For 9 crystals of two elements, the density, volume per atom and formation energy were obtained from MACE-MPA-0 calculations carried out in MACE 0.3.16, and the results are compiled below.

```
crystal  structure  density (g/cm³)  volume per atom (Å³)  formation energy (eV/atom)
Au4Mo         C2/m            16.88                17.389                       0.256
In4Ni         Ccce             7.43                23.138                      -0.041
W2Mo3         C2/m            13.76                15.823                      -0.001
SiO2        I4/mmm             1.87                17.812                      -2.972
W2C           Pbcn            16.54                12.708                      -0.072
Zr2Cu       I4/mmm             6.96                19.564                      -0.142
Bi4P        I4/mmm            10.05                28.639                       0.222
SmS      rock salt             6.65                22.785                      -2.036
Ag4Pd         Ccce             9.06                19.713                       0.209
```

The formation energies range from -2.972 eV/atom for SiO2 to 0.256 eV/atom for Au4Mo. As a general tendency, crystals whose formation energy is higher also have a higher density. One counterexample is found in Ag4Pd, whose formation energy is higher than that of W2C (0.209 eV/atom against -0.072 eV/atom) while its density is lower (9.06 g/cm³ against 16.54 g/cm³).